### Table of minimum direct gaps for crystals that contain nitrogen

The table below lists the minimum direct gaps of 12 crystals that contain nitrogen, as calculated with revPBE in Quantum ESPRESSO. Before these calculations, the structures had been relaxed using PBEsol. The mean atomic mass was determined from the chemical formula and not from the calculations.

| crystal | structure | minimum direct gap (eV) | mean atomic mass (u) |
|---|---|---|---|
| Ge2SiN4 | Cc | 2.82 | 32.77 |
| AlGa2N3 | P6_3mc | 2.64 | 34.74 |
| Li5NCl2 | R-3m | 2.27 | 14.95 |
| ScAlInN3 | Imm2 | 2.19 | 38.13 |
| Sc3Al3In2N8 | Cm | 2.06 | 34.84 |
| Sc2AlN3 | Immm | 1.66 | 26.49 |
| Sc5GaN6 | P-6m2 | 1.66 | 31.55 |
| B3P2N | Imm2 | 1.08 | 18.06 |
| YSc2InN4 | I4/mmm | 0.73 | 43.71 |
| Sc2InN3 | I4/mmm | 0.61 | 41.13 |
| Ga3P2N | Imm2 | 0.44 | 47.52 |
| Al3P2N | Imm2 | 0.40 | 26.15 |

Across these crystals, the minimum direct gap varied without any evident pattern with respect to the mean atomic mass.